**Computed elastic constant C12, elastic constant C11 and Young's modulus of crystals of two elements**

The table below lists the elastic constant C12, elastic constant C11 and Young's modulus of 14 crystals of two elements, calculated with RPBE in GPAW 26.7.0.

```
crystal,C12 (GPa),C11 (GPa),Young's modulus (GPa)
GaP (Pa-3),34.70,134.1,120.46
Ge3As4 (P-43m),28.31,71.2,66.74
HfRu (CsCl type),103.66,352.1,240.44
HfPt (CsCl type),156.33,194.3,90.92
SiGe (zinc blende),42.40,125.0,129.20
SiGe (P-6m2),39.25,145.6,125.77
Si3As4 (P-43m),34.12,89.6,89.85
ScRu (CsCl type),85.19,225.9,136.16
AlP (rock salt),55.40,185.4,131.04
ScGa (CsCl type),63.79,83.7,79.05
TaC (zinc blende),166.08,313.4,212.63
GeO2 (rutile),129.83,244.6,299.38
ScPt (CsCl type),108.11,168.6,111.39
SnO2 (rutile),126.42,199.3,213.81
```

The lowest Young's modulus belongs to Ge3As4, at 66.74 GPa. The highest belongs to GeO2, at 299.38 GPa. There is a general tendency for the elastic constant C11 and the Young's modulus to rise together, though not in every case. Compare HfPt and SiGe (zinc blende): the elastic constant C11 is higher for HfPt (194.3 GPa, against 125.0 GPa), but the Young's modulus is lower (90.92 GPa, against 129.20 GPa).